For 9 point defects in crystals that contain tin, we worked out the density of states near the Fermi level and distance to the site's neighbours. The method was PBE, and the program was Quantum ESPRESSO. The table shows the values.

```
crystal     crystal structure                                                              defect  DOS within 0.4 eV of the Fermi level (states/eV per atom)  mean distance to neighbours (Å)
Mg6CuSn                  Amm2                                                            16.7% In                                                       0.38                           3.1458
In3Au4Sn                 Pmm2                                                              25% Ag                                                       0.35                           2.9781
Ni4CuAgSn2             P4/mmm                                                              25% Sb                                                       0.59                           2.8305
ZnNiSn2                 P-3m1                      25% Ag, −2% biaxial strain in the (0001) plane                                                       0.41                           2.8141
Ge2SnPb                 P-4m2                                                               25% P                                                       0.29                           2.7063
WSn3S8                   R-3m                                                            16.7% In                                                       0.27                           2.6976
GeSn2C                    R3m                                                               25% P                                                       0.22                           2.6005
SiGe2Sn                   R3m  Al-doped, +3% biaxial strain in the (0001) plane, cell of 28 atoms                                                       0.15                           2.5224
CuSnO2                      –                                                       25% Ga, sheet                                                       0.21                           1.9113
```

The distance to the site's neighbours is largest for Mg6CuSn with 16.7% In, at 3.1458 Å. It is smallest for CuSnO2 with 25% Ga, at 1.9113 Å. In most cases, a higher density of states near the Fermi level goes with a larger distance to the site's neighbours. There may be exceptions. An exception is Ni4CuAgSn2 with 25% Sb. Its density of states near the Fermi level is higher than that of Mg6CuSn with 16.7% In, at 0.59 states/eV per atom against 0.38 states/eV per atom. Its distance to the site's neighbours is smaller, though, at 2.8305 Å against 3.1458 Å.